**Crystals that contain arsenic compared by effective hole mass, bulk modulus and effective electron mass**

We calculated the effective hole mass, bulk modulus and effective electron mass of 16 crystals that contain arsenic with PBE. The calculations used VASP 6.6.1. The table gives the results.

<table>
<tr><th>crystal</th><th>structure</th><th>hole mass (mₑ)</th><th>bulk modulus (GPa)</th><th>electron mass (mₑ)</th></tr>
<tr><td>Al3In3Sb2As3P</td><td>P31m</td><td>0.10</td><td>53.45</td><td>0.040</td></tr>
<tr><td>LiZnAs</td><td>half-Heusler</td><td>0.10</td><td>54.26</td><td>0.044</td></tr>
<tr><td>Al2InAs3</td><td>P3m1</td><td>0.14</td><td>60.35</td><td>0.056</td></tr>
<tr><td>Al3InSb2As2</td><td>Pmm2</td><td>0.12</td><td>52.89</td><td>0.060</td></tr>
<tr><td>Ga3AsP2</td><td>I-4m2</td><td>0.15</td><td>71.08</td><td>0.070</td></tr>
<tr><td>AlInAsP</td><td>Pmm2</td><td>0.17</td><td>63.72</td><td>0.087</td></tr>
<tr><td>Ga6AsP5</td><td>C2</td><td>0.18</td><td>73.73</td><td>0.087</td></tr>
<tr><td>Al3InSb2AsP</td><td>Pmm2</td><td>0.15</td><td>55.50</td><td>0.088</td></tr>
<tr><td>Al4Ga2SbAs4P</td><td>C222</td><td>0.19</td><td>63.76</td><td>0.100</td></tr>
<tr><td>Al6Sb3As2P</td><td>Cm</td><td>0.20</td><td>57.92</td><td>0.104</td></tr>
<tr><td>Al4As3P</td><td>I-42m</td><td>0.26</td><td>70.97</td><td>0.314</td></tr>
<tr><td>BAs</td><td>wurtzite</td><td>0.30</td><td>132.27</td><td>0.319</td></tr>
<tr><td>Al4As3P</td><td>P3m1</td><td>0.30</td><td>70.83</td><td>0.342</td></tr>
<tr><td>AlB2AsP2</td><td>P3m1</td><td>0.34</td><td>110.76</td><td>0.385</td></tr>
<tr><td>MgSiAs2</td><td>Pna2_1</td><td>0.27</td><td>58.05</td><td>0.393</td></tr>
<tr><td>Y2AsPO8</td><td>I-4m2</td><td>3.75</td><td>126.39</td><td>0.657</td></tr>
</table>

A trend links the two properties. When the bulk modulus is higher, the effective hole mass is usually larger as well. An exception is Ga3AsP2. Its bulk modulus of 71.08 GPa is higher than the 58.05 GPa of MgSiAs2. Its effective hole mass of 0.15 mₑ is smaller than the 0.27 mₑ of MgSiAs2. The mean bulk modulus is 56.70 GPa among the 5 crystals that contain antimony and 81.13 GPa among the remaining ones.